**Single layers that contain phosphorus: energy above the bulk and band gap**

For 7 single layers that contain phosphorus, I calculated energy above the bulk and band gap with PBE+D3(BJ) in GPAW, and the table collects them.

| crystal | energy above the bulk (J/m²) | band gap (eV) |
|---|---|---|
| ZrHfP2Cl2 | 0.4 | 2.01 |
| P2Se3 | 0.4 | 1.80 |
| AuAsP2Se7 | 0.3 | 0.67 |
| CuSbPCl | 0.6 | 0.63 |
| SbAsP2 | 0.7 | 0.53 |
| ZrTiP2Cl2 | 0.3 | 0.00 |
| Fe2PBr | 0.5 | 0.00 |

In this table, band gap and energy above the bulk don't appear to be related in any clear way.